Calculated band gaps for crystals of three elements

Listed are 15 crystals of three elements with their band gaps, as calculated with HSE06 in VASP 6.6.1. Unlike the other columns, the mean atomic mass comes from the formula alone.

```
crystal,structure,mean atomic mass (u),band gap (eV)
CdHgS2,P-4m2,94.3,1.21
Li2BrF,P4/mmm,28.2,6.80
NaSrI3,cubic perovskite,98.3,3.34
Sn2TeSe,P4/mmm,111.0,0.21
Sn2TeS,P4/mmm,99.3,0.37
Mg3BiSb,Cm,80.7,0.60
GaBAs2,P-4m2,57.6,1.21
Mg2ZnO3,P-3m1,27.0,4.92
KMgF3,cubic perovskite,24.1,10.41
Li2ClF,P4/mmm,17.1,8.06
GePbS2,P4/mmm,86.0,0.03
Al7InAs8,F-43m,56.4,2.10
MgZnTe2,P-4m2,86.2,2.41
Mg2SO,P-4m2,24.2,2.64
Sc3BN4,P3m1,25.2,2.85
```

In most cases, the mean atomic mass decreases as the band gap increases. Against this tendency, NaSrI3 has a larger band gap than GaBAs2 (3.34 eV against 1.21 eV) and still a higher mean atomic mass (98.3 u against 57.6 u).